For 9 crystals of space group Ama2, the volume per atom and lattice parameter b were calculated with PBEsol using CP2K, and the results are collected in the table below.

| crystal | volume per atom (Å³) | b (Å) |
|---|---|---|
| W3Mo | 15.86 | 7.0934 |
| TiW3 | 15.87 | 7.0848 |
| NbW3 | 16.36 | 7.1685 |
| TaW3 | 16.37 | 7.1821 |
| CuInS2 | 20.98 | 7.7947 |
| In2CuAgS4 | 22.59 | 7.9381 |
| ZnIn2S4 | 23.50 | 7.6976 |
| InAgS2 | 24.22 | 8.1945 |
| ZnAg2SnTe4 | 32.41 | 9.0461 |

On balance, a larger volume per atom goes with a larger lattice parameter b in this set. One departure from the trend involves TiW3 and W3Mo. The volume per atom is 15.87 Å³ for TiW3 and 15.86 Å³ for W3Mo, whereas the lattice parameter b is 7.0848 Å and 7.0934 Å respectively, so the lattice parameter b of TiW3 is smaller despite its larger volume per atom. Of the crystals listed, ZnAg2SnTe4 has the largest volume per atom, at 32.41 Å³, and W3Mo the smallest volume per atom, at 15.86 Å³.